Computed values of Young's modulus, Poisson's ratio and mean nearest-neighbour distance for crystals that contain carbon

Every value in the table below is a calculated one: VASP was used with rVV10 to obtain the Young's modulus, Poisson's ratio and mean nearest-neighbour distance of 8 crystals that contain carbon.

```
crystal	Young's modulus (GPa)	Poisson's ratio	mean nearest-neighbour distance (Å)
TaC (rock salt)	504.84	0.230	2.2557
Se2C (rutile)	5.97	0.376	1.7164
TiC (rock salt)	423.19	0.214	2.1793
As2TeH4C (P2_1/c)	8.89	0.330	1.6282
HfC (rock salt)	425.43	0.197	2.3393
ZrC (rock salt)	380.30	0.207	2.3708
VC (rock salt)	493.14	0.221	2.0932
GePbC2 (P-6m2)	75.07	0.275	2.0581
```

A larger mean nearest-neighbour distance and a lower Poisson's ratio tend to go together in these crystals, even if not every crystal fits the pattern. Look at TaC and TiC to see that the rule is not strict: TaC has a larger mean nearest-neighbour distance (2.2557 Å against 2.1793 Å), but a higher Poisson's ratio (0.230 against 0.214). Se2C stands out with the highest Poisson's ratio in the table (0.376), while the lowest Poisson's ratio belongs to HfC (0.197).